A comparison of lattice parameter c, density of states near the Fermi level and volume per atom in crystals of the NiAs type

The table below lists the lattice parameter c, density of states near the Fermi level and volume per atom of 12 crystals of the NiAs type, calculated with rev-vdW-DF2 in CP2K. The column for mean atomic mass is derived from the chemical formulae rather than from the calculations.

<table>
<tr><th>crystal</th><th>c (Å)</th><th>DOS within 0.2 eV of the Fermi level (states/eV per atom)</th><th>volume per atom (Å³)</th><th>mean atomic mass (u)</th></tr>
<tr><td>PtPb</td><td>5.5587</td><td>0.5</td><td>23.55</td><td>201.14</td></tr>
<tr><td>PdPb</td><td>5.6052</td><td>0.5</td><td>23.33</td><td>156.81</td></tr>
<tr><td>HfN</td><td>5.6101</td><td>0.3</td><td>11.90</td><td>96.25</td></tr>
<tr><td>AuSn</td><td>5.6270</td><td>0.3</td><td>24.10</td><td>157.84</td></tr>
<tr><td>HfC</td><td>5.7136</td><td>0.2</td><td>12.95</td><td>95.25</td></tr>
<tr><td>NbN</td><td>5.8717</td><td>0.3</td><td>10.97</td><td>53.46</td></tr>
<tr><td>ZnSe</td><td>6.2121</td><td>0.2</td><td>19.55</td><td>72.18</td></tr>
<tr><td>HfP</td><td>6.3878</td><td>0.5</td><td>18.26</td><td>104.73</td></tr>
<tr><td>InSn</td><td>6.4908</td><td>0.5</td><td>30.67</td><td>116.76</td></tr>
<tr><td>GaSe</td><td>6.7852</td><td>0.3</td><td>21.58</td><td>74.35</td></tr>
<tr><td>AlRu</td><td>7.9274</td><td>0.7</td><td>14.06</td><td>64.03</td></tr>
<tr><td>AlAg</td><td>8.9628</td><td>0.3</td><td>17.06</td><td>67.43</td></tr>
</table>

An inverse relation between lattice parameter c and mean atomic mass is apparent. Crystals whose lattice parameter c is larger generally have a lower mean atomic mass, though not in every case. An exception is GaSe. Its lattice parameter c (6.7852 Å) is larger than that of NbN (5.8717 Å), yet its mean atomic mass, 74.35 u, is higher than the 53.46 u of NbN. A comparison of PdPb and HfC shows that a nearly equal lattice parameter c (5.6052 Å, 5.7136 Å) can go with a clearly different mean atomic mass (156.81 u, 95.25 u).